Exercise: electronic permittivity and band gap of crystals that contain magnesium

The table lists 7 crystals that contain magnesium together with their electronic permittivity and band gap. All values were calculated with PBE in VASP.

| crystal | electronic relative permittivity | band gap (eV) |
|---|---|---|
| MgTiO3 (R3m) | 4.940 | 2.3 |
| MgZn3S4 (P-43m) | 5.389 | 2.3 |
| Ca2Li2Mg2O5 (P-3m1) | 3.466 | 4.0 |
| Mg4ZrN4 (P-43m) | 5.841 | 2.4 |
| Mg3GeO4 (Cmmm) | 4.650 | 1.8 |
| Ca3MgF8 (Immm) | 2.067 | 6.6 |
| CsMgBr3 (P6_3/mmc) | 2.960 | 4.0 |

There is a general trend between the band gap and the electronic permittivity. It is not strict, but a larger band gap mostly means a lower electronic permittivity. An example against the trend is Mg4ZrN4 compared with Mg3GeO4. With 2.4 eV against 1.8 eV, Mg4ZrN4 has the larger band gap. Its electronic permittivity, however, is higher: 5.841 against 4.650. The highest electronic permittivity in the table belongs to Mg4ZrN4, at 5.841. The lowest belongs to Ca3MgF8, at 2.067.